Surface energy, minimum direct gap and electron affinity of films with (10-10) faces

Listed here are 11 films with (10-10) faces with their surface energy, minimum direct gap and electron affinity, as calculated with PBE in the unnamed plane-wave code.

```
crystal            crystal structure    film  surface energy (J/m²)  minimum direct gap (eV)  electron affinity (eV)
MgZn3Cd2O6(10-10)               P31m  10.2 Å                  0.719                     1.12                     4.6
AlInCu2O4(10-10)               P-3m1   8.1 Å                  0.482                     0.89                     4.5
MgCdO2(10-10)                   R-3m   3.6 Å                  1.242                     0.34                     4.5
In6SbAs2P3(10-10)               P31m   6.5 Å                  0.446                     1.26                     4.2
ZnS(10-10)                    P6_3mc  11.1 Å                  0.730                     0.95                     4.2
Al5GaAs6(10-10)                 P31m  12.1 Å                  0.643                     1.69                     4.0
AlAs(10-10)                 wurtzite  17.4 Å                  0.623                     1.66                     3.8
CdTe(10-10)                 wurtzite   4.0 Å                  0.157                     1.71                     3.7
Sc2InN3(10-10)                 P-3m1   8.4 Å                  2.604                     0.33                     3.5
CaLiAs(10-10)                  P-62m   6.2 Å                  0.928                     0.56                     2.6
Cs2BrCl(10-10)                  R-3m   8.9 Å                  0.215                     3.19                     1.9
```

Where one crystal has a higher surface energy than another, its minimum direct gap is usually smaller. The minimum direct gap of MgZn3Cd2O6(10-10) is larger than that of AlInCu2O4(10-10) (1.12 eV against 0.89 eV), even though MgZn3Cd2O6(10-10) has the higher surface energy (0.719 J/m² against 0.482 J/m²). No crystal here exceeds the surface energy of Sc2InN3(10-10), which is 2.604 J/m², and none falls below that of CdTe(10-10), which is 0.157 J/m².